Calculated electron affinity and band gap of films with (110) faces

The table lists the electron affinity and band gap of 11 films with (110) faces, calculated with LAK in VASP 6.6.1. Relaxation of the structures was done first, with PBEsol.

| crystal | crystal structure | film | electron affinity (eV) | band gap (eV) |
|---|---|---|---|---|
| MgV2O6(110) | C2/m | 6.5 Å | 4.89 | 3.004 |
| AlSb(110) | zinc blende | 19.6 Å | 4.00 | 1.000 |
| GaSb(110) | zinc blende | 4.3 Å | 3.76 | 1.139 |
| SiGe(110) | zinc blende | 15.7 Å, H-capped | 3.24 | 1.452 |
| ScInN2(110) | P4/mmm | 11.4 Å | 3.20 | 0.690 |
| AlN(110) | rock salt | 21.5 Å | 3.00 | 1.696 |
| Pb2SeS(110) | P4/mmm | 12.0 Å | 2.96 | 1.547 |
| NaCl(110) | rock salt | 11.9 Å | 1.54 | 5.147 |
| LiH(110) | rock salt | 9.9 Å | 0.88 | 3.712 |
| RbCl(110) | CsCl type | 11.0 Å | 0.74 | 5.130 |
| KH(110) | rock salt | 4.0 Å | 0.72 | 3.026 |

The largest band gap in the table belongs to NaCl(110) (5.147 eV), the smallest to ScInN2(110) (0.690 eV). On the whole, as electron affinity rises, band gap falls, with some departures. An exception: MgV2O6(110), with electron affinity 4.89 eV, has a band gap of 3.004 eV, while ScInN2(110), with electron affinity 3.20 eV, has 0.690 eV. So MgV2O6(110) has the larger electron affinity, but its band gap is larger.